# Computed maximum zone-centre phonon frequency without LO shift, mean nearest-neighbour distance, minimum optical phonon frequency and density for crystals of two elements

The following table summarizes the maximum zone-centre phonon frequency without LO shift, mean nearest-neighbour distance, minimum optical phonon frequency and density calculated for 18 crystals of two elements, where every calculation used r2SCAN in the unnamed code.

```
crystal   structure  max. phonon at Γ, no LO shift (cm⁻¹)  mean nearest-neighbour distance (Å)  min. optical phonon at Γ (cm⁻¹)  density (g/cm³)
Al2S3            Cc                                507.65                               2.2226                             87.6              2.3
Li5Zr2         R-3m                                402.20                               2.7363                             87.8              2.6
Si7Ge         P-43m                                507.22                               2.3642                            128.6              2.7
SeO2     P2_12_12_1                                975.42                               1.6763                             44.7              4.0
SnC7          P-43m                               1194.77                               1.7138                            311.5              5.2
CeO2       I4_1/amd                                475.80                               2.2322                            110.9              5.3
MoB4           Immm                                877.10                               1.8605                            304.9              5.4
BaSn3    Cu3Au type                                133.44                               3.5132                            -83.1              6.7
VSe         WC type                                302.41                               2.5082                            292.1              7.0
V3As          Pm-3n                                323.77                               2.4222                            155.3              7.3
La5Pb3     P6_3/mcm                                122.28                               3.3302                             11.8              7.7
AgSn3         P-3m1                                113.35                               3.0881                            -31.2              7.8
Cu2Rh     CdI2 type                                248.35                               2.5423                             98.7             10.3
ThNi2        P6/mmm                                233.66                               2.5739                             92.7             10.7
Co3Pt    Cu3Au type                                223.83                               2.5833                            124.5             12.7
Ti3W5           R32                                321.99                               2.5931                             90.9             13.6
CuPt2        I4/mmm                                227.64                               2.6426                             93.5             17.9
TaW2           Fmmm                                194.55                               2.7352                            121.5             18.4
```

The density ranges from 2.3 g/cm³ for Al2S3 to 18.4 g/cm³ for TaW2. In general, a higher maximum zone-centre phonon frequency without LO shift goes along with a lower density in this set. For Ti3W5 and BaSn3 the tendency does not hold. With 321.99 cm⁻¹, the maximum zone-centre phonon frequency without LO shift of Ti3W5 is higher than the 133.44 cm⁻¹ of BaSn3, yet its density, 13.6 g/cm³, is higher than 6.7 g/cm³. The table gives phonon frequencies, and any entry with a negative sign should be read as an imaginary frequency. Such a frequency shows that the structure, as given, is not stable.